Below are 19 crystals of three elements with their linear thermal expansion coefficient at 300 K, volume per atom, Grüneisen parameter and Debye temperature. All values were calculated with PET-OMAD-S in UPET.

```
crystal                linear thermal expansion at 300 K (×10⁻⁶/K)  volume per atom (Å³)  Grüneisen parameter at 300 K  elastic Debye temperature (K)
Zr2VB6 (R-3m)                                                 5.79                  9.34                         1.462                         918.17
GeSnO4 (I4_1/a)                                               7.70                 10.37                         1.403                         428.73
CaMgO2 (R-3m)                                                11.95                 11.40                         1.572                         717.75
ZnNiCu2 (P4/mmm)                                             14.43                 11.40                         2.011                         395.16
WSn3O8 (Immm)                                                13.16                 12.30                         2.033                         453.13
LiCoSe2 (R-3m)                                               24.25                 16.17                         1.670                         307.27
TaNbMo2 (Heusler)                                             6.78                 16.31                         1.763                         282.76
NbRuSi (half-Heusler)                                         9.00                 16.67                         2.204                         296.05
TiNiSb (half-Heusler)                                        12.37                 16.86                         2.033                         319.39
Mg8Si3Sn (Pm-3m)                                             15.76                 22.13                         1.383                         443.54
GaAl3As4 (Pm)                                                 3.63                 22.86                         0.450                         343.71
BaHgO2 (R-3m)                                                 8.94                 23.48                         0.780                         165.06
LiMgSb (half-Heusler)                                        16.26                 23.89                         1.128                         301.72
Ga2InAs3 (I-4m2)                                              6.17                 24.50                         0.694                         270.54
MgPb2Se3 (P-3m1)                                             15.41                 25.65                         1.504                         217.21
Sr3SnO (Pm-3m)                                               17.90                 26.39                         1.675                         295.69
KNa7Se4 (P-43m)                                              30.48                 27.42                         1.441                         230.33
K4ICl3 (Pm-3m)                                               48.07                 34.25                         1.941                         193.27
RbK3Br4 (Pm-3m)                                              41.11                 36.53                         1.623                         159.84
```

The Debye temperature is highest for Zr2VB6, at 918.17 K, and lowest for RbK3Br4, at 159.84 K. There is a general tendency for the volume per atom to be smaller where the Debye temperature is higher.

Mg8Si3Sn has a higher Debye temperature than LiCoSe2 (443.54 K against 307.27 K), but its volume per atom, 22.13 Å³, is larger than that of LiCoSe2, 16.17 Å³. GaAl3As4 is another exception: its Debye temperature is higher than that of TaNbMo2 (343.71 K against 282.76 K), yet its volume per atom is larger (22.86 Å³ against 16.31 Å³). If you take the 3 crystals that contain potassium, their mean Debye temperature comes to 194.48 K, against 384.74 K for the remainder.